For 14 crystals of space group Pm that contain oxygen I calculated the volume per atom, density and band gap with AM05, using SIESTA. The results are in the table. Mean atomic mass is taken from the formula and is not an output of the runs.

```
crystal       volume per atom (Å³)  density (g/cm³)  band gap (eV)  mean atomic mass (u)
HfTiWMoO8                   11.364              7.7           0.00                 52.84
SiGePb2O8                   11.577              7.7           0.30                 53.59
TiRuWMoO8                   10.773              7.2           0.00                 46.39
TiNbWMoO8                   11.055              6.9           0.00                 45.71
Al2In2CdHgO8                12.583              6.8           0.60                 51.76
ZrTiWMoO8                   11.450              6.6           0.00                 45.57
TaSbO5                      14.122              6.4           0.72                 54.67
ZnCdCu2O4                   12.551              6.1           0.00                 46.11
BaSrZrTiO6                  13.348              5.7           2.24                 46.00
Mg2Zn5CdO8                  12.401              5.2           0.92                 38.49
MgZn3O4                     11.988              4.9           1.41                 35.56
Mg3Zn5O8                    11.978              4.6           1.43                 32.99
ZnBe3SO3                    10.008              3.6           1.74                 21.56
CsRbP2H4O8                  14.039              3.0           5.33                 25.77
```

On the whole, the density is lower where the band gap is larger. One pair that does not fit is SiGePb2O8 (band gap 0.30 eV, density 7.7 g/cm³) and ZrTiWMoO8 (band gap 0.00 eV, density 6.6 g/cm³). The band gap of SiGePb2O8 is larger, and still its density is higher. Likewise, Al2In2CdHgO8 does not follow the trend when set against ZnCdCu2O4: with 0.60 eV its band gap is larger than the 0.00 eV of ZnCdCu2O4, and still its density is higher (6.8 g/cm³ vs. 6.1 g/cm³).

These are calculated results only. They do not show whether all the crystals can be made, and some have never existed except on paper.